## Calculated gap between filled and empty levels and maximum atomic spin moment of point defects in crystals that contain calcium

For 10 point defects in crystals that contain calcium, the table gives the gap between filled and empty levels and maximum atomic spin moment as LDA calculations in Quantum ESPRESSO yield them.

| crystal | crystal structure | defect | gap between filled and empty levels (eV) | max. spin moment of an atom (μB) |
|---|---|---|---|---|
| Sr3Ca2O5 | C2/m | O vacancy (next to 1 Ca and 5 Sr), cell of 29 atoms | 0.00 | 0.00 |
| CaF2 | fluorite | F vacancy, cell of 23 atoms | 0.38 | 0.03 |
| CsCaH3 | R-3m | H vacancy, −1% biaxial strain in the (111) plane, cell of 44 atoms | 0.04 | 0.03 |
| CaMg3O8 | R-3 | Mg vacancy, cell of 23 atoms | 0.00 | 0.24 |
| Ba2CaWO6 | I4/m | Ba vacancy, cell of 29 atoms | 0.00 | 0.24 |
| Sr2CaF6 | P-3m1 | Cu interstitial, cell of 37 atoms | 0.15 | 0.29 |
| CaZrO3 | P3m1 | Zr vacancy, +2% biaxial strain in the (0001) plane, cell of 29 atoms | 0.49 | 0.47 |
| CaClF | P4/nmm | 25% O, +0.75% biaxial strain in the (001) plane | 0.00 | 0.56 |
| CaO | rock salt | 12.5% Ge | 0.00 | 0.59 |
| BaCaCl2F2 | P4mm | O-doped, cell of 24 atoms | 0.19 | 0.63 |

We find no clear connection between the gap between filled and empty levels and the maximum atomic spin moment among these crystals.